This table covers 16 crystals that contain germanium. The density, transverse speed of sound, volume per atom and elastic constant C11 shown for each were calculated with CHGNet 0.3.0, with the chgnet package as the code.

<table>
<tr><th>crystal</th><th>density (g/cm³)</th><th>transverse speed of sound (km/s)</th><th>volume per atom (Å³)</th><th>C11 (GPa)</th></tr>
<tr><td>GeO2 (rutile)</td><td>5.9</td><td>4.1</td><td>9.740</td><td>228.52</td></tr>
<tr><td>ZrHfGeO6 (P3m1)</td><td>7.6</td><td>3.0</td><td>10.602</td><td>317.02</td></tr>
<tr><td>V3GeS4O (P-6m2)</td><td>3.9</td><td>2.9</td><td>17.490</td><td>92.68</td></tr>
<tr><td>ZnGeN2 (P3m1)</td><td>5.7</td><td>2.7</td><td>12.013</td><td>185.30</td></tr>
<tr><td>HfGeO4 (R-3m)</td><td>8.5</td><td>2.6</td><td>10.201</td><td>371.43</td></tr>
<tr><td>Ti3GeS4O (P-6m2)</td><td>3.8</td><td>2.4</td><td>17.458</td><td>107.67</td></tr>
<tr><td>GeO2 (P4_12_12)</td><td>3.8</td><td>2.3</td><td>15.183</td><td>49.28</td></tr>
<tr><td>SiGe (rock salt)</td><td>4.8</td><td>2.2</td><td>17.503</td><td>151.32</td></tr>
<tr><td>NbGe2 (P6_222)</td><td>8.0</td><td>2.1</td><td>16.535</td><td>215.84</td></tr>
<tr><td>Ni3Ge (Cu3Au type)</td><td>9.1</td><td>1.9</td><td>11.360</td><td>210.42</td></tr>
<tr><td>Si2Ge (P3m1)</td><td>3.3</td><td>1.8</td><td>21.456</td><td>85.52</td></tr>
<tr><td>GeSe (rock salt)</td><td>5.5</td><td>1.6</td><td>22.739</td><td>118.67</td></tr>
<tr><td>ZnCu2GeS4 (I-42m)</td><td>4.3</td><td>1.6</td><td>19.049</td><td>76.07</td></tr>
<tr><td>Fe3Ge (Cu3Au type)</td><td>8.5</td><td>1.6</td><td>11.674</td><td>110.11</td></tr>
<tr><td>ZnGeP2 (I-42d)</td><td>4.0</td><td>1.5</td><td>20.520</td><td>74.17</td></tr>
<tr><td>GeTe (rock salt)</td><td>6.1</td><td>0.9</td><td>27.165</td><td>54.05</td></tr>
</table>

Broadly speaking, the crystals whose volume per atom is larger are the ones whose transverse speed of sound is lower. The trend does not hold for V3GeS4O and Ni3Ge. The volume per atom is 17.490 Å³ for V3GeS4O and 11.360 Å³ for Ni3Ge, while the transverse speed of sound is 2.9 km/s for V3GeS4O, which is higher than the 1.9 km/s of Ni3Ge. The highest transverse speed of sound in the table belongs to GeO2 (rutile) (4.1 km/s), and the lowest to GeTe (0.9 km/s). The 6 crystals that contain oxygen have a mean transverse speed of sound of 2.9 km/s, compared with 1.8 km/s for the others.